**Calculated maximum gap near the Fermi level and maximum atomic spin moment for point defects in crystals that contain oxygen**

The table below lists maximum gap near the Fermi level and maximum atomic spin moment for 13 point defects in crystals that contain oxygen, calculated with optB88-vdW in SIESTA. The structures used were those relaxed previously with r2SCAN, a separate method.

| crystal | crystal structure | defect | max. gap near the Fermi level (eV) | max. spin moment of an atom (μB) |
|---|---|---|---|---|
| La2Si2O7 | P2_1/m | N-doped, cell of 44 atoms | 3.412 | 0.860 |
| MgO | rock salt | Ag-doped, cell of 32 atoms | 3.113 | 0.406 |
| Si3GeO8 | C2 | Sb-doped, cell of 48 atoms | 2.523 | 0.337 |
| BiVO4 | I4_1/a | W-doped, cell of 24 atoms | 2.131 | 0.345 |
| K6MgO4 | P6_3mc | K-on-Mg antisite, cell of 44 atoms | 1.918 | 0.211 |
| Cd2SiGeO6 | R3 | Cd-on-Ge antisite, cell of 40 atoms | 1.398 | 0.214 |
| SrAu2O4 | I4_1/a | Sr vacancy, cell of 27 atoms | 1.316 | 0.168 |
| LiTaO3 | R3c | Se-doped, cell of 40 atoms | 1.274 | 0.512 |
| VSeO4 | P2_1/c | Se vacancy, cell of 47 atoms | 1.185 | 0.907 |
| Mg2Zn3O5 | R-3m | Ag-doped, cell of 40 atoms | 0.903 | 0.349 |
| Ca2VO3 | C2/m | O vacancy (next to 3 Ca and 3 V), cell of 47 atoms | 0.790 | 2.428 |
| V2O5 | Pmmn | Ru-doped, cell of 28 atoms | 0.780 | 0.498 |
| La3SO3 | R-3 | Sb-doped, cell of 28 atoms | 0.507 | 0.127 |

In this table the maximum atomic spin moment and the maximum gap near the Fermi level show no clear relation. Although W-doped BiVO4 and Ag-doped Mg2Zn3O5 are close in maximum atomic spin moment, at 0.345 μB and 0.349 μB, their maximum gap near the Fermi level is 2.131 eV and 0.903 eV respectively.